**Crystals that contain cobalt: calculated longitudinal speed of sound, bulk modulus, Debye temperature and mean nearest-neighbour distance**

The table below lists 11 crystals that contain cobalt together with their longitudinal speed of sound, bulk modulus, Debye temperature and mean nearest-neighbour distance, all of which were calculated with PET-OMat-S in UPET.

| crystal | structure | longitudinal speed of sound (km/s) | bulk modulus (GPa) | elastic Debye temperature (K) | mean nearest-neighbour distance (Å) |
|---|---|---|---|---|---|
| Mn2FeCo3P3 | Amm2 | 6.529 | 191 | 517 | 2.2406 |
| TiNbCo4 | P4_122 | 6.319 | 195 | 505 | 2.4809 |
| CaMgCo4S8 | F-43m | 5.872 | 88 | 366 | 2.3198 |
| Co2NiCu | Pmm2 | 5.670 | 189 | 432 | 2.4769 |
| Fe2CoNi | Cmcm | 5.589 | 179 | 400 | 2.4275 |
| MnCo2Ni4Pt | Pmm2 | 5.146 | 170 | 412 | 2.5149 |
| HfCoNi | P-4m2 | 4.695 | 170 | 341 | 2.5566 |
| Mg2CoAg | P4/mmm | 4.660 | 75 | 327 | 2.7015 |
| AlIn3Co2Ni2 | I4mm | 4.501 | 127 | 279 | 2.6245 |
| Fe2Co3Ag3 | P4mm | 4.422 | 122 | 301 | 2.5410 |
| Fe3CoPt3 | Cm | 4.051 | 152 | 289 | 2.5994 |

As a tendency, the crystals whose mean nearest-neighbour distance is larger show a lower longitudinal speed of sound, even if a few do not fit. A counterexample is provided by TiNbCo4, whose mean nearest-neighbour distance of 2.4809 Å is larger than the 2.4275 Å of Fe2CoNi, while its longitudinal speed of sound (6.319 km/s) is nevertheless higher than the 5.589 km/s of Fe2CoNi. A further exception is Mg2CoAg: its mean nearest-neighbour distance of 2.7015 Å is larger than the 2.5410 Å of Fe2Co3Ag3, yet its longitudinal speed of sound, 4.660 km/s, is higher than that of Fe2Co3Ag3, 4.422 km/s. The two ends of the table in mean nearest-neighbour distance are Mg2CoAg, with 2.7015 Å, and Mn2FeCo3P3, with 2.2406 Å, the former having the largest mean nearest-neighbour distance and the latter the smallest mean nearest-neighbour distance.